## Status of the maximum atomic spin moment, formation energy and volume per atom calculations for crystals of two elements

I have now computed maximum atomic spin moment, formation energy and volume per atom for 7 crystals of two elements with TPSS, running VASP 6.6.1, and the results are collected in the following table.

| crystal | max. spin moment of an atom (μB) | formation energy (eV/atom) | volume per atom (Å³) |
|---|---|---|---|
| TiN (WC type) | 0.38 | -1.48 | 9.828 |
| FeNi3 (Cu3Au type) | 2.89 | -0.08 | 10.749 |
| MnNi3 (Cu3Au type) | 3.21 | -0.12 | 10.972 |
| VN (zinc blende) | 0.95 | -0.81 | 11.027 |
| TiCu3 (Cu3Au type) | 0.68 | 0.13 | 13.105 |
| NiAu (R-3m) | 0.48 | 0.20 | 14.265 |
| ErAs (rock salt) | 2.69 | -1.58 | 24.073 |

The values of maximum atomic spin moment do not follow the formation energy in any obvious way.